LDA calculations in CP2K supplied the minimum direct gap, ionisation energy and electron affinity of the 9 films with (100) faces in the following table. The crystal structures had been relaxed beforehand with PBEsol.

| crystal | crystal structure | film | minimum direct gap (eV) | ionisation energy (eV) | electron affinity (eV) |
|---|---|---|---|---|---|
| Ag2GeS3(100) | Cmc2_1 | 17.5 Å | 0.788 | 5.71 | 4.951 |
| Sc2AlN3(100) | Cmc2_1 | 16.0 Å | 0.871 | 3.02 | 2.145 |
| GeO2(100) | Pbcn | 6.5 Å | 1.951 | 8.69 | 6.877 |
| ZrO2(100) | P4_2/mnm | 9.7 Å | 3.845 | 7.92 | 4.070 |
| MgSiO3(100) | C2/m | 18.5 Å | 4.551 | 8.20 | 3.800 |
| SiGeN2O(100) | P2_1 | 4.8 Å | 2.882 | 7.29 | 4.544 |
| Al3In2As5(100) | Imm2 | 6.2 Å | 0.603 | 5.29 | 4.916 |
| SiGe4(100) | C2/m | 17.2 Å, H-capped | 0.957 | 4.26 | 3.580 |
| Cs2S3(100) | Cmc2_1 | 15.1 Å | 1.249 | 4.29 | 3.040 |

No crystal in the table exceeds MgSiO3(100) in minimum direct gap (4.551 eV), and none falls below Al3In2As5(100) (0.603 eV). The ionisation energy and the minimum direct gap broadly go together: crystals whose ionisation energy is higher mostly have a larger minimum direct gap. Ag2GeS3(100) and SiGe4(100) do not fit the pattern. With 5.71 eV, Ag2GeS3(100) has a higher ionisation energy than SiGe4(100) with 4.26 eV, yet the minimum direct gap of Ag2GeS3(100) (0.788 eV) is smaller than that of SiGe4(100) (0.957 eV). The same holds for GeO2(100) relative to ZrO2(100). Its ionisation energy is higher (8.69 eV against 7.92 eV), while its minimum direct gap is smaller (1.951 eV against 3.845 eV).